**Calculated change in volume per atom, substitution energy and distance to the site's neighbours of antimony-doped crystals**

Calculated values of change in volume per atom, substitution energy and distance to the site's neighbours are reported here for 16 antimony-doped crystals. They were obtained with VASP at the PBE+D3(BJ) level.

```
crystal        crystal structure                                                              defect  change in volume (%)  substitution energy (eV)  mean distance to neighbours (Å)
InSe                    P6_3/mmc                                          Sb-doped, cell of 32 atoms                   1.0                     1.913                            2.766
NbWS4                        R3m                                          Sb-doped, cell of 24 atoms                   3.4                     4.787                            2.591
Bi4Se3                      R-3m                                          Sb-doped, cell of 28 atoms                  -0.6                     0.350                            2.935
ZrHf2SeS5                   P3m1                                          Sb-doped, cell of 36 atoms                   0.1                     2.356                            2.945
Pt2SnSe6                   P-3m1                                          Sb-doped, cell of 36 atoms                   0.4                     0.193                            2.642
HfSnSe3S                    P3m1                                          Sb-doped, cell of 24 atoms                  -0.8                     2.385                            2.937
TiSeS                      P-6m2                                          Sb-doped, cell of 24 atoms                   2.1                     1.086                            2.569
WMoSe2S2                      Pm                                          Sb-doped, cell of 24 atoms                   0.7                     1.912                            2.743
Ga6In6TeSe9S2               P31m                                          Sb-doped, cell of 24 atoms                   0.9                     2.071                            2.765
Mo4Se3S5                    P3m1                                          Sb-doped, cell of 36 atoms                   0.4                     2.299                            2.776
Hf3Se2S4                   P-3m1                                          Sb-doped, cell of 36 atoms                   0.4                     2.422                            2.934
WSeS                      P6_3mc                                          Sb-doped, cell of 24 atoms                   1.0                     2.151                            2.778
WMoS4                      P-6m2  Sb-doped, +2% biaxial strain in the (0001) plane, cell of 24 atoms                  -0.3                     5.182                            2.524
HfSe2                  CdI2 type  Sb-doped, −3% biaxial strain in the (0001) plane, cell of 27 atoms                  -0.2                     2.349                            2.895
NbW3S8                     P-6m2                                          Sb-doped, cell of 36 atoms                   1.6                     2.818                            2.772
TiSn2Se5S                   P3m1                                          Sb-doped, cell of 36 atoms                   0.3                     1.374                            3.007
```

- We find no consistent trend linking the substitution energy to the distance to the site's neighbours among the entries listed.
- Sb-doped Bi4Se3 and Sb-doped ZrHf2SeS5 have almost the same distance to the site's neighbours (2.935 Å and 2.945 Å) but clearly different values of substitution energy (0.350 eV and 2.356 eV).
- The 13 crystals that contain selenium have a mean substitution energy of 1.759 eV, compared with 4.262 eV for the remainder.
- Across the table, the substitution energy is highest for Sb-doped WMoS4 (5.182 eV) and lowest for Sb-doped Pt2SnSe6 (0.193 eV).

Only neutral defects were treated, with the pure elements taken as the source and sink of exchanged atoms.